The table below lists the band gap, surface energy and work function of 13 films with (100) faces that contain tellurium, all calculated with PBE in GPAW.

```
crystal            crystal structure    film  band gap (eV)  surface energy (J/m²)  work function (eV)
TaTe4(100)                    P4/mcc  19.8 Å          0.000                    0.1                 4.7
TaNbTe8(100)                    P422  13.3 Å          0.000                    0.1                 4.7
ZrGeTe(100)                   P4/nmm   5.8 Å          0.000                    1.2                 4.3
ZrTe(100)                       Pnma   7.4 Å          0.000                    1.0                 4.5
HfWTe8(100)                     P422   6.6 Å          0.000                    0.1                 4.6
ZrSnTe(100)                   P4/nmm  10.3 Å          0.000                    0.8                 4.3
Ga2In3Te3Se2(100)               C2/m   9.5 Å          0.000                    0.2                 4.3
CaHfTeO2(100)                   I4mm   5.7 Å          0.000                    1.1                 3.3
Cd2SnTe3(100)                 I4/mmm   6.6 Å          0.000                    0.4                 4.6
ZrMoTe8(100)                    P422   6.6 Å          0.000                    0.1                 4.5
CrTeC(100)                    Pmn2_1   5.1 Å          0.000                    0.6                 4.5
IrTe2(100)                      C2/m  10.1 Å          0.000                    0.5                 4.7
Nb2TeC(100)                     Imm2   9.6 Å          0.000                    0.8                 4.3
```

As a rule, though not a strict one, the work function decreases as the surface energy increases. One exception is given by IrTe2(100) and ZrMoTe8(100): the surface energy is higher for IrTe2(100) (0.5 J/m²) than for ZrMoTe8(100) (0.1 J/m²), while the work function is larger for IrTe2(100) (4.7 eV) than for ZrMoTe8(100) (4.5 eV).